The table below lists the volume per atom, elastic constant C13, formation energy and elastic constant C12 of 10 crystals that contain bismuth, and every value in it was calculated with PBEsol in VASP.

```
crystal            volume per atom (Å³)  C13 (GPa)  formation energy (eV/atom)  C12 (GPa)
In3BiO6 (R3)                      13.59        102                     -1.5400        141
Bi2SO2 (I4/mmm)                   17.37         48                     -1.0498         82
CuAgBi2O4 (P-6m2)                 17.63         94                     -0.8220         68
Bi2SeO2 (I4/mmm)                  18.23         48                     -1.0537         79
NiPdBi2 (P-3m1)                   20.52         89                     -0.1821         84
Al2BiAs (P-4m2)                   27.10         42                     -0.1076         23
Al4Bi3As (P-4m2)                  29.49         36                      0.0118         24
RbBiSe2 (R-3m)                    31.37         24                     -0.7779         18
In2BiSb (P-4m2)                   36.27         32                     -0.0025         22
Sr2Bi (I4/mmm)                    37.89         14                     -0.7949         13
```

There is a clear trend between the elastic constant C12 and the elastic constant C13. On the whole, the crystals with a higher elastic constant C12 also show a higher elastic constant C13. Not every pair follows the trend, however. Bi2SO2 has a higher elastic constant C12 than CuAgBi2O4, with 82 GPa compared with 68 GPa, but its elastic constant C13 of 48 GPa is lower than the 94 GPa of CuAgBi2O4. Of all the crystals listed, In3BiO6 has the highest elastic constant C12 (141 GPa) and Sr2Bi the lowest (13 GPa).